The following table summarises the density of states near the Fermi level, surface energy, mean nearest-neighbour distance and work function of 13 films with (001) faces, each calculated with PBEsol as implemented in SIESTA.

| crystal | crystal structure | film | DOS within 0.2 eV of the Fermi level (states/eV per atom) | surface energy (J/m²) | mean nearest-neighbour distance (Å) | work function (eV) |
|---|---|---|---|---|---|---|
| Nb(001) | bcc | 4.9 Å | 0.91 | 2.6 | 2.723 | 3.22 |
| Pt(001) | fcc | 7.8 Å | 1.83 | 2.5 | 2.731 | 5.60 |
| CoCu2(001) | I4/mmm | 5.5 Å | 0.87 | 2.2 | 2.454 | 4.77 |
| TiSi2(001) | Cmcm | 3.6 Å | 0.69 | 2.0 | 2.467 | 4.15 |
| Pd2Pt(001) | I4/mmm | 17.8 Å | 1.96 | 2.0 | 2.732 | 5.08 |
| MoO2(001) | P4_2/mnm | 4.0 Å | 0.28 | 1.8 | 1.922 | 3.27 |
| Ti(001) | fcc | 4.1 Å | 1.37 | 1.8 | 2.702 | 3.47 |
| TiNiSi2(001) | Pmmn | 14.5 Å | 0.59 | 1.5 | 2.362 | 3.44 |
| CuAsS(001) | Pnma | 10.9 Å | 0.43 | 1.1 | 2.239 | 4.84 |
| CuAuSn(001) | I4/mmm | 19.4 Å | 0.44 | 1.0 | 2.696 | 4.54 |
| Ga(001) | Cmce | 9.0 Å | 0.31 | 0.8 | 2.525 | 4.08 |
| Sr2CuO4(001) | I4/mmm | 6.1 Å | 0.75 | 0.6 | 2.112 | 3.53 |
| Ni3Sb4(001) | C2/m | 10.4 Å | 0.46 | 0.5 | 2.558 | 4.47 |

In most cases, a higher density of states near the Fermi level goes together with a larger mean nearest-neighbour distance. Sr2CuO4(001) is an exception to this trend: its density of states near the Fermi level is higher than that of Ga(001) (0.75 states/eV per atom against 0.31 states/eV per atom), yet its mean nearest-neighbour distance is smaller (2.112 Å against 2.525 Å). The largest mean nearest-neighbour distance in the table belongs to Pd2Pt(001), with 2.732 Å, and the smallest mean nearest-neighbour distance to MoO2(001), with 1.922 Å.